Listed here are 14 crystals that contain iridium together with their shear modulus, transverse speed of sound and formation energy. The values come from MACE-MPA-0 calculations run in MACE 0.3.16. Unlike the other columns, the mean atomic mass is taken from the formula, not calculated.

```
crystal        structure  mean atomic mass (u)  shear modulus (GPa)  transverse speed of sound (km/s)  formation energy (eV/atom)
Co2NiIr             P3m1                 92.19               107.65                              2.92                      0.0645
Nb2Co5Ir            Amm2                 84.09               103.88                              3.08                     -0.2230
NbIr2MoSi2        Pmn2_1                104.91               100.94                              2.90                     -0.7013
CuIr                P3m1                127.88                95.14                              2.46                      0.0879
Fe3Ni4Ir2           Fmm2                 87.42                94.24                              2.82                     -0.0232
NiIrSi2           Pmn2_1                 76.77                86.69                              3.02                     -0.6155
IrMoSi      half-Heusler                105.42                79.29                              2.76                     -0.2892
Pd3Ir         Cu3Au type                127.87                78.61                              2.35                      0.1503
Mn6AuIr            P-6m2                 89.85                68.21                              2.42                     -0.0005
Hg2Ir2O7           Fd-3m                 81.60                66.26                              2.49                     -0.7608
PtIrGe2           Pmn2_1                133.14                61.80                              2.13                     -0.4228
Al4Ni2PtIr          Pmm2                 76.58                52.16                              2.32                     -0.7857
Al2Ir       antifluorite                 82.06                44.15                              2.35                     -0.7103
NiIrSiGe            Pmm2                 87.91                37.72                              1.87                     -0.3185
```

- In most cases, a crystal whose transverse speed of sound is higher also has a higher shear modulus.
- The trend does not hold for NiIrSi2 and NbIr2MoSi2. Although NiIrSi2 has a higher transverse speed of sound (3.02 km/s versus 2.90 km/s), its shear modulus is lower, at 86.69 GPa compared with 100.94 GPa.
- A similar transverse speed of sound does not mean a similar shear modulus. For CuIr and Hg2Ir2O7, the transverse speed of sound is 2.46 km/s and 2.49 km/s, while the shear modulus is 95.14 GPa and 66.26 GPa.